### A table of density and c-axis phonon-limited resistivity at 300 K for crystals that contain titanium

The following table collects density and c-axis phonon-limited resistivity at 300 K for 16 crystals that contain titanium. These are calculated values, obtained with PBEsol using the unnamed plane-wave code.

| crystal | structure | density (g/cm³) | c-axis phonon-limited resistivity at 300 K (μΩ cm) |
|---|---|---|---|
| Ti3GaC2 | P6_3/mmc | 5.38 | 67.63 |
| TiTa2Si2 | P4/mbm | 10.21 | 21.20 |
| TiP | NiAs type | 4.27 | 20.98 |
| TiTaAl6 | P4/mmm | 5.21 | 19.25 |
| TiW3N4 | P-6m2 | 13.83 | 180.45 |
| Ti2GaC | R-3m | 5.53 | 38.78 |
| TiAl2Ag | P-6m2 | 5.42 | 66.76 |
| TiTaAl2 | I4/mmm | 7.35 | 18.91 |
| Ti3Mo2 | R-3m | 7.09 | 32.99 |
| HfTi2CN2 | I4mm | 8.42 | 29.19 |
| TiNbC2 | P-3m1 | 6.18 | 50.35 |
| Ti2CN | P4/nmm | 5.27 | 25.40 |
| TiNbC2 | P4/nmm | 6.51 | 26.04 |
| Ti2Mo3 | R-3m | 8.31 | 23.20 |
| TiNb2CN2 | P-6m2 | 7.21 | 43.39 |
| TiTaRu2 | P4/mmm | 12.11 | 35.72 |

In this table the density and the c-axis phonon-limited resistivity at 300 K show no clear relation to each other. The c-axis phonon-limited resistivity at 300 K of TiW3N4, 180.45 μΩ cm, is the highest in the table, while that of TiTaAl2, 18.91 μΩ cm, is the lowest.